The numbers below are calculated, not measured. They give defect formation energy, maximum shift of a host atom and density of states near the Fermi level for 10 point defects in crystals that contain silicon, from PBE runs in GPAW 26.7.0.

```
crystal     crystal structure                                                     defect  defect formation energy (eV)  max. shift of a host atom (Å)  DOS within 0.4 eV of the Fermi level (states/eV per atom)
Si3Ge3SnC                 R3m                 Ge vacancy (site 1 of 3), cell of 31 atoms                         2.700                           0.22                                                       0.19
TiSi                     Pnma                           B interstitial, cell of 33 atoms                         1.405                           0.23                                                       0.44
Si2GeC                   P3m1                           H interstitial, cell of 37 atoms                         0.368                           1.18                                                       0.18
SiGe2C                   P3m1                           C interstitial, cell of 37 atoms                         2.511                           0.69                                                       0.23
Si2Ge3C3                 P3m1                 Ge vacancy (site 2 of 3), cell of 31 atoms                        −2.040                           0.47                                                       0.14
Ta2W2Si7Ge               Imm2                 Si vacancy (site 4 of 7), cell of 23 atoms                         2.864                           0.10                                                       0.38
HgSiSeC                     –                 Se-on-Si antisite, sheet, cell of 36 atoms                        −1.086                           0.58                                                       0.24
WSiC2                  P6_3mc  Si-on-C antisite (next to 3 Si and 1 W), cell of 32 atoms                         2.444                           0.58                                                       0.44
Si6Ge5C                  P3m1                 Si vacancy (site 6 of 6), cell of 35 atoms                         2.761                           0.32                                                       0.16
ZrVSi                  P4/nmm                                V vacancy, cell of 23 atoms                         2.901                           0.03                                                       0.69
```

Of all these crystals, the H interstitial in Si2GeC has the largest maximum shift of a host atom and the V vacancy in ZrVSi the smallest. The values are 1.18 Å and 0.03 Å. There is a rough inverse trend. A larger maximum shift of a host atom mostly comes with a lower defect formation energy. The Ge vacancy in Si2Ge3C3 and the C interstitial in SiGe2C are a counterexample. With 0.69 Å against 0.47 Å, the C interstitial in SiGe2C has the larger maximum shift of a host atom. But its defect formation energy is higher: 2.511 eV, against −2.040 eV for the Ge vacancy in Si2Ge3C3.

These are neutral defects. Their energies count atoms as exchanged with the pure elements.